# Computed work function and density of states near the Fermi level for a set of films with (10-10) faces

The following table reports the work function and density of states near the Fermi level of 14 films with (10-10) faces. All values were computed at the r2SCAN level with VASP. These calculations were performed on structures relaxed earlier with PBE.

| crystal | crystal structure | film | work function (eV) | DOS within 0.2 eV of the Fermi level (states/eV per atom) |
|---|---|---|---|---|
| NiS(10-10) | NiAs type | 9.0 Å | 5.5 | 0.70 |
| CuPt(10-10) | R-3m | 6.3 Å | 5.2 | 0.76 |
| Pt2Ge(10-10) | P-62m | 11.8 Å | 5.1 | 0.30 |
| NiSb(10-10) | NiAs type | 3.4 Å | 5.1 | 1.08 |
| Ni2Pd(10-10) | CdI2 type | 9.1 Å | 4.7 | 0.97 |
| YAuSn(10-10) | P6_3mc | 16.3 Å | 4.6 | 0.34 |
| TaN(10-10) | NiAs type | 5.1 Å | 4.5 | 0.51 |
| CoAg(10-10) | R-3m | 6.3 Å | 4.5 | 0.60 |
| VMoN2(10-10) | P-3m1 | 9.7 Å | 4.3 | 0.49 |
| TaW2(10-10) | CdI2 type | 15.8 Å | 4.2 | 0.66 |
| Al5Mo(10-10) | P6_322 | 8.5 Å | 4.2 | 0.48 |
| InCd3(10-10) | R-3m | 3.9 Å | 3.9 | 0.55 |
| YMgTl(10-10) | P-62m | 13.1 Å | 3.5 | 0.59 |
| K(10-10) | P6_3/mmc | 8.2 Å | 2.4 | 0.87 |

A comparison of the density of states near the Fermi level with the work function reveals no clear trend for the crystals listed. Separating the 3 crystals that contain nickel from the others gives mean values of the work function of 5.1 eV and 4.2 eV, respectively.